**The density, effective hole mass and Young's modulus of crystals that contain silver**

For 9 crystals that contain silver, the density, effective hole mass and Young's modulus were calculated with HISS using the unnamed plane-wave code and are given below.

| crystal | structure | density (g/cm³) | hole mass (mₑ) | Young's modulus (GPa) |
|---|---|---|---|---|
| GaInAg2TeSe3 | P1 | 5.74 | 0.311 | 48 |
| Ga2CuAgTe2S2 | C2 | 5.41 | 0.311 | 66 |
| Zn2AlAgTe4 | I-42m | 5.46 | 0.355 | 59 |
| Mg2GaAgTe4 | I-42m | 4.77 | 0.435 | 43 |
| MgCuAgSiSe4 | I-4 | 4.77 | 0.457 | 58 |
| LiGa2AgSe4 | I-4 | 4.95 | 0.504 | 56 |
| Ag3P | ReO3 type | 5.30 | 0.657 | 33 |
| MgAg2SiSe4 | I-42m | 4.82 | 0.823 | 47 |
| Mg2AlAgSe4 | I-42m | 4.09 | 1.454 | 51 |

Crystals with a higher density tend to have a smaller effective hole mass. Compared with Mg2GaAgTe4, Ag3P has a higher density, 5.30 g/cm³ against 4.77 g/cm³, and nevertheless a larger effective hole mass, 0.657 mₑ against 0.435 mₑ. Averaged over the 4 crystals that contain tellurium, the effective hole mass is 0.353 mₑ. The remaining crystals average 0.779 mₑ.